A table of formation energy and electron mean free path at 300 K for crystals that contain nitrogen

Here we look at 8 crystals that contain nitrogen. For each one, r2SCAN calculations in the unnamed plane-wave code gave the formation energy and electron mean free path at 300 K shown in the table.

```
crystal           formation energy (eV/atom)  electron mean free path at 300 K (nm)
AlGa2AsN2 (P3m1)                     −0.5099                                  17.51
Zr2Mo3N5 (P-6m2)                     −0.8490                                   3.88
Nb3MoN4 (Pmm2)                       −1.0549                                   8.15
ZrNb2WN4 (P3m1)                      −1.1161                                   2.35
ZrTaCN (P3m1)                        −1.2099                                  10.38
ZrTaCN (R3m)                         −1.2667                                   4.78
ZrNb2VN4 (P3m1)                      −1.3580                                   7.84
Hf2CN (Pmmn)                         −1.5920                                  11.82
```

In this table, electron mean free path at 300 K and formation energy show no clear relation. AlGa2AsN2 has the highest formation energy, −0.5099 eV/atom, and Hf2CN the lowest, −1.5920 eV/atom. Take the 3 crystals that contain carbon. Their mean formation energy is −1.3562 eV/atom, against −0.9776 eV/atom for the others.